**Volume per atom, density of states near the Fermi level, density and formation energy for crystals of space group I4/mmm**

8 crystals of space group I4/mmm, each with its volume per atom, density of states near the Fermi level, density and formation energy. The numbers come from my PBEsol calculations in VASP.

```
crystal	volume per atom (Å³)	DOS within 0.2 eV of the Fermi level (states/eV per atom)	density (g/cm³)	formation energy (eV/atom)
InCuAu2	16.58	0.277	14.329	-0.10
CaCd2N2	16.04	0.442	6.066	0.30
Hf2Mo3N5	10.54	0.463	11.262	-1.00
RuSi2	12.95	0.615	6.719	-0.32
Fe3N2	8.77	0.838	7.402	-0.06
YScGe	22.53	1.271	5.072	-0.80
Nd2PdO4	13.28	1.673	8.198	-2.61
Nd2NiO4	12.43	1.844	7.849	-2.73
```

Crystals with a higher formation energy mostly have a lower density of states near the Fermi level. One exception: Fe3N2 has a higher formation energy than Hf2Mo3N5, -0.06 eV/atom against -1.00 eV/atom, but its density of states near the Fermi level is higher, 0.838 states/eV per atom against 0.463 states/eV per atom.